Crystals that contain boron: calculated minimum direct gaps

We calculated the minimum direct gaps of 9 crystals that contain boron with PBE0@PBE in GPAW 26.7.0. The results are collected in the table below. All structures had first been relaxed with r2SCAN+rVV10. The properties were then calculated with another method. Only the mean atomic mass does not come from the calculations. It is computed from the formula.

```
crystal        mean atomic mass (u)  minimum direct gap (eV)
B2O3 (R-3c)                    13.9                    7.640
AlB2N3 (Fmm2)                  15.1                    5.654
AlBN2 (Aem2)                   16.5                    5.254
AlBN2 (Pmma)                   16.5                    4.782
GaBN2 (Pmm2)                   27.1                    4.449
GaBN2 (Pmma)                   27.1                    4.391
GaBN2 (P-62m)                  27.1                    4.335
InBN2 (Aem2)                   38.4                    3.809
InBN2 (P-62m)                  38.4                    3.039
```

Crystals with a larger minimum direct gap mostly have a lower mean atomic mass. This is a tendency, not a strict rule. Among these crystals, the minimum direct gap ranges from 3.039 eV for InBN2 (P-62m) to 7.640 eV for B2O3.